For 9 crystals of space group P4mm that contain silicon, the volume per atom and density are given in the following table. The values were obtained from calculations with PBE in VASP. The mean atomic mass is not calculated in the same way as the other columns. It is obtained from the formula alone.

```
crystal   volume per atom (Å³)  density (g/cm³)  mean atomic mass (u)
Ca4Si3N                  23.05            2.328                  32.3
SiP7                     18.65            2.726                  30.6
MgSi3N                   14.31            2.845                  24.5
ZrSi3N3                  17.98            2.870                  31.1
Ga2SiS                   18.68            4.436                  49.9
Ti3NiSi4                 14.20            4.599                  39.3
ScSiTe3                  32.73            4.625                  91.2
Ti3PdSi                  19.92            4.637                  55.6
Ni3PtSi4                 12.61            7.957                  60.4
```

For Ni3PtSi4, the density is highest in the table, at 7.957 g/cm³. For Ca4Si3N, it is lowest, at 2.328 g/cm³. As a rule, crystals with a higher mean atomic mass are seen to have a higher density as well, although there are exceptions. The trend does not hold everywhere. Compared with MgSi3N, Ca4Si3N has a higher mean atomic mass (32.3 u against 24.5 u), but its density is lower (2.328 g/cm³ against 2.845 g/cm³). Although the atoms of Ca4Si3N are heavier, it is the less dense of the two. This is explained by the room they take up: the volume per atom is 23.05 Å³ for Ca4Si3N, compared with 14.31 Å³ for MgSi3N. The 3 crystals that contain nitrogen have a mean density of 2.681 g/cm³. For the others, a mean of 4.830 g/cm³ is found.